So what we're looking at is shear modulus and mean nearest-neighbour distance for 14 crystals of space group Cm that contain tellurium, all calculated with Stillinger-Weber in LAMMPS 22 Jul 2025.

| crystal | shear modulus (GPa) | mean nearest-neighbour distance (Å) |
|---|---|---|
| ZnHg3Te2Se2 | 18.0 | 2.606 |
| Zn4Cd2TeSe2S3 | 33.3 | 2.444 |
| CdHg2Te3 | 16.1 | 2.798 |
| ZnCd2HgTe4 | 18.6 | 2.723 |
| Cd4TeSe2S | 29.2 | 2.601 |
| Hg4TeSe2S | 18.1 | 2.608 |
| Cd6TeSe4S | 29.9 | 2.603 |
| Zn2Cd3Te2Se2S | 26.7 | 2.540 |
| ZnCdHg2Te4 | 17.2 | 2.729 |
| ZnHg5Te3Se3 | 17.6 | 2.638 |
| ZnCdHg3Te4Se | 17.5 | 2.674 |
| Zn3Hg3Te4Se2 | 19.7 | 2.575 |
| Zn3HgTe2Se2 | 26.0 | 2.550 |
| CdHg3Te3Se | 17.0 | 2.717 |

For mean nearest-neighbour distance, the two ends are CdHg2Te3 at 2.798 Å and Zn4Cd2TeSe2S3 at 2.444 Å. If you sort by mean nearest-neighbour distance, the shear modulus mostly goes down, so a larger mean nearest-neighbour distance tends to come with a lower shear modulus.

If you compare ZnCd2HgTe4 with ZnHg5Te3Se3, it goes against the trend. ZnCd2HgTe4 has the larger mean nearest-neighbour distance (2.723 Å against 2.638 Å), and still its shear modulus (18.6 GPa) is higher than that of ZnHg5Te3Se3 (17.6 GPa). If you look at ZnHg3Te2Se2 and Cd6TeSe4S, the mean nearest-neighbour distance is close, 2.606 Å versus 2.603 Å, but the shear modulus is 18.0 GPa versus 29.9 GPa, which is a clear difference.